Calculated quantities: distance to the site's neighbours and change in volume per atom. Set: 8 point defects in crystals that contain germanium. Method: LDA. Program: GPAW 26.7.0.

| crystal | crystal structure | defect | mean distance to neighbours (Å) | change in volume (%) |
|---|---|---|---|---|
| SiGe3 | P-6m2 | 25% Sb | 2.66 | 4.949 |
| Si2GeSn | P-4m2 | As-doped, +2.4% biaxial strain in the (001) plane, cell of 32 atoms | 2.47 | −0.395 |
| Si2Ge3Sn | P3m1 | 25% B | 2.23 | −6.475 |
| Ge3N4 | P6_3/m | 12.5% C | 1.91 | 2.175 |
| RuGe | P2_13 | Sb-doped, cell of 32 atoms | 2.82 | 1.485 |
| Si2GeC | Cm | 11.1% B | 1.98 | 0.516 |
| Ge11Sn5 | P3m1 | 20% Bi | 2.74 | 2.297 |
| NaGe3P3 | Pmc2_1 | Ca-doped, cell of 28 atoms | 2.93 | −0.379 |

Distance to the site's neighbours and change in volume per atom do not follow each other in any evident way here. Of all entries, SiGe3 with 25% Sb has the largest change in volume per atom, 4.949 %, and Si2Ge3Sn with 25% B the smallest, −6.475 %.